**Ionisation energy and band gap across films with (010) faces**

For 17 films with (010) faces, the table gives ionisation energy and band gap. Everything in it was computed with revPBE in SIESTA. Structural relaxation was done separately, with PBEsol, before any of these values were calculated.

| crystal | crystal structure | film | ionisation energy (eV) | band gap (eV) |
|---|---|---|---|---|
| YSc2AlN4(010) | Cm | 6.3 Å | 3.25 | 1.7 |
| ScAlN2(010) | C2/m | 4.5 Å | 3.41 | 0.4 |
| Ca2CuO3(010) | Immm | 7.6 Å | 3.57 | 0.6 |
| Ag2Te(010) | P2_1/c | 4.4 Å | 3.99 | 0.5 |
| Ge2Sb2Te5(010) | Cm | 6.0 Å | 4.10 | 0.5 |
| Si3Ge(010) | Cc | 6.7 Å, H-capped | 4.19 | 0.6 |
| Ga3SbAs2(010) | Imm2 | 12.3 Å | 4.35 | 0.7 |
| Y3AlO6(010) | Cm | 5.2 Å | 4.37 | 3.0 |
| Si4GeC3(010) | Cm | 6.4 Å | 4.73 | 0.6 |
| Na2LiN3O6(010) | Imm2 | 10.3 Å | 4.93 | 2.4 |
| La2MgTiO6(010) | P2_1/c | 5.6 Å | 4.96 | 3.4 |
| Al2GaIn3As3P3(010) | Cm | 18.4 Å | 5.03 | 1.2 |
| AlGaInAs3(010) | Cm | 4.1 Å | 5.14 | 1.8 |
| Na2MnCl4(010) | Pbam | 11.7 Å | 5.26 | 2.2 |
| CsPbI3(010) | Pnma | 7.1 Å | 5.67 | 2.6 |
| Li2TiO3(010) | C2/c | 4.3 Å | 5.78 | 2.3 |
| HfTiO4(010) | P2_12_12 | 10.2 Å | 6.46 | 2.9 |

HfTiO4(010) has the highest ionisation energy in the table (6.46 eV), and YSc2AlN4(010) has the lowest ionisation energy (3.25 eV). As a rule, a higher ionisation energy goes along with a larger band gap in this table, though it doesn't hold for every pair. A case that breaks the pattern is AlGaInAs3(010). Its ionisation energy is higher than that of Y3AlO6(010) (5.14 eV vs. 4.37 eV), and still its band gap is smaller, 1.8 eV against 3.0 eV for Y3AlO6(010). With 4.96 eV and 5.03 eV, La2MgTiO6(010) and Al2GaIn3As3P3(010) are almost level in ionisation energy. Their band gap is another matter: 3.4 eV against 1.2 eV.